For 12 crystals that contain chlorine I computed maximum atomic spin moment, degree of spin polarisation near the Fermi level and density of states near the Fermi level at the LDA level in Quantum ESPRESSO 7.5. The table gives the values. The geometries had been relaxed with rev-vdW-DF2 before I ran these calculations. I did not calculate the mean atomic mass. It is taken from the formula of each crystal.

| crystal | structure | max. spin moment of an atom (μB) | degree of spin polarisation (%) | DOS within 0.2 eV of the Fermi level (states/eV per atom) | mean atomic mass (u) |
|---|---|---|---|---|---|
| CuCl2 | Pnnm | 0.24 | 1.6 | 0.896 | 45 |
| ZrTiCl6 | P-31m | 0.42 | 78.0 | 0.556 | 44 |
| CoNiN2Cl2 | Amm2 | 0.43 | 0.7 | 0.574 | 36 |
| FeCl3 | P6_3/mcm | 0.94 | 99.2 | 0.720 | 41 |
| Fe2AsCl | P4mm | 2.30 | 29.0 | 0.487 | 56 |
| CrRuCl6 | R3 | 2.55 | 92.1 | 0.808 | 46 |
| CrRuBr3Cl3 | R3 | 2.61 | 86.4 | 0.788 | 62 |
| FeClO | Pmmn | 3.04 | 46.7 | 1.085 | 36 |
| CrFeCl4 | Cm | 3.41 | 43.2 | 0.676 | 42 |
| FeCl2 | CdI2 type | 3.44 | 100.0 | 0.820 | 42 |
| FeCl2 | R-3m | 3.44 | 100.0 | 0.823 | 42 |
| FeCl2 | P-3m1 | 3.44 | 100.0 | 0.820 | 42 |

- A pair with similar maximum atomic spin moment but distinct degree of spin polarisation near the Fermi level is CrFeCl4 (3.41 μB, 43.2 %) and FeCl2 (CdI2 type) (3.44 μB, 100.0 %).
- As a rule, the degree of spin polarisation near the Fermi level is higher where the maximum atomic spin moment is larger, though not in every case.
- CrFeCl4 and FeCl3 are an exception. CrFeCl4 has the larger maximum atomic spin moment (3.41 μB against 0.94 μB). Yet its degree of spin polarisation near the Fermi level is lower, at 43.2 % against 99.2 %.